The maximum atomic spin moment and gap between filled and empty levels in this table belong to 14 point defects in crystals that contain oxygen and result from calculations with PBE+U in SIESTA. The structures come from an earlier relaxation with PBE, not with the method used here.

```
crystal      crystal structure                                      defect  max. spin moment of an atom (μB)  gap between filled and empty levels (eV)
Ti3VO8                      Pm                   N-doped, cell of 24 atoms                              0.99                                     1.966
K3NaCr2O8                P-3m1                Cr vacancy, cell of 27 atoms                              1.64                                     1.807
SrTiO3        cubic perovskite            H interstitial, cell of 41 atoms                              0.42                                     0.778
LiSiNO                  Pca2_1                  Mn-doped, cell of 32 atoms                              4.14                                     0.553
GeSnO4                    Cmmm                  Cr-doped, cell of 24 atoms                              2.23                                     0.484
TiSi2O6                     C2                Si vacancy, cell of 35 atoms                              0.90                                     0.375
Ni3SO6                      R3                   N-doped, cell of 40 atoms                              1.72                                     0.250
PbTiO3                    P4mm                                      25% Sb                              0.27                                     0.172
Cu2O                     Pn-3m                  Co-doped, cell of 24 atoms                              2.09                                     0.124
AlFeBi2O6                   R3                  Cd-doped, cell of 30 atoms                              4.14                                     0.000
MgNiO2                    R-3m                Mg vacancy, cell of 27 atoms                              1.69                                     0.000
SrCrO2                  P4/mmm                  Sb-doped, cell of 32 atoms                              3.44                                     0.000
Sr5ZrTi4O15               R-3m  Ti vacancy (site 1 of 2), cell of 24 atoms                              0.59                                     0.000
GaInCu2O4                P-6m2                   N-doped, cell of 48 atoms                              0.18                                     0.000
```

The gap between filled and empty levels goes up and down with no clear dependence on the maximum atomic spin moment. If you average the maximum atomic spin moment over the 5 crystals that contain titanium, you get 0.63 μB. For the remaining crystals you get 2.36 μB.